## Density, density of states near the Fermi level and volume per atom of crystals that contain nitrogen

The following table covers 8 crystals that contain nitrogen and gives their density, density of states near the Fermi level and volume per atom as calculated with LDA in SIESTA.

| crystal | structure | density (g/cm³) | DOS within 0.2 eV of the Fermi level (states/eV per atom) | volume per atom (Å³) |
|---|---|---|---|---|
| Ga3AsN2 | Imm2 | 6.07 | 0.0 | 14.23 |
| MoBiN3 | P4mm | 8.39 | 0.1 | 13.74 |
| ZnSiN2 | P-6m2 | 4.55 | 0.3 | 11.09 |
| Zr2Hf3N5 | I4/mmm | 11.54 | 0.3 | 11.34 |
| Hf3Nb2N5 | R-3m | 12.12 | 0.3 | 10.84 |
| Zr3TaN4 | R-3m | 9.41 | 0.3 | 11.26 |
| ZrHf2Ti2N5 | Imm2 | 9.67 | 0.4 | 10.54 |
| Ta2Nb3C2N3 | Amm2 | 10.93 | 0.5 | 10.74 |

The density of states near the Fermi level and the volume per atom mostly move in opposite directions across the table. One exception is Ta2Nb3C2N3 compared with ZrHf2Ti2N5. Its density of states near the Fermi level is higher (0.5 states/eV per atom against 0.4 states/eV per atom), while its volume per atom is larger (10.74 Å³ against 10.54 Å³).